Films with (11-20) faces compared by density of states near the Fermi level and work function

The table lists the density of states near the Fermi level and work function of 6 films with (11-20) faces, calculated with optB86b-vdW in VASP. We use crystal structures that r2SCAN relaxed beforehand.

```
crystal        crystal structure    film  DOS within 0.2 eV of the Fermi level (states/eV per atom)  work function (eV)
Sc3S2(11-20)                R-3m   7.1 Å                                                       0.97                3.31
TaNbC(11-20)                P3m1   4.7 Å                                                       0.89                3.70
ThCu2(11-20)              P6/mmm  10.8 Å                                                       0.88                3.86
MoB2(11-20)               P6/mmm   7.5 Å                                                       0.68                5.42
Hf2AlN(11-20)           P6_3/mmc   7.9 Å                                                       0.61                3.56
Ca2N(11-20)                 R-3m   8.9 Å                                                       0.35                2.56
```

In this table, the work function and the density of states near the Fermi level show no clear relation. Of all entries, MoB2(11-20) has the largest work function, at 5.42 eV, and Ca2N(11-20) the smallest work function, at 2.56 eV.